**Data brief on crystals that contain germanium: estimated Vickers hardness and longitudinal speed of sound**

This brief covers 10 crystals that contain germanium. The estimated Vickers hardness and longitudinal speed of sound in the table come from my LDA calculations in GPAW 26.7.0.

\begin{tabular}{lrr}
\hline
crystal & estimated Vickers hardness (GPa) & longitudinal speed of sound (km/s) \\
\hline
Si2Ge3Sn (I-4m2) & 7.26 & 5.41 \\
SiGe3 (P-4m2) & 8.28 & 5.69 \\
Si3Ge (R-3m) & 9.10 & 7.32 \\
Ge3C (P-4m2) & 10.33 & 5.91 \\
Ge5C3 (P-43m) & 14.93 & 6.86 \\
SiGe2 (Pmn2\_1) & 8.52 & 5.92 \\
SiGe (zinc blende) & 8.85 & 6.40 \\
Si7Ge (P-43m) & 9.34 & 7.95 \\
Ge7C (P-43m) & 8.04 & 5.34 \\
SiGeSn2 (Pmm2) & 5.14 & 4.49 \\
\hline
\end{tabular}

I see a tendency for a higher estimated Vickers hardness to go with a higher longitudinal speed of sound. It is not without exceptions. Compare Ge3C with Si3Ge: Ge3C has the higher estimated Vickers hardness (10.33 GPa versus 9.10 GPa), but a longitudinal speed of sound (5.91 km/s) that is lower than that of Si3Ge (7.32 km/s). Si7Ge has the highest longitudinal speed of sound here (7.95 km/s), while SiGeSn2 has the lowest (4.49 km/s).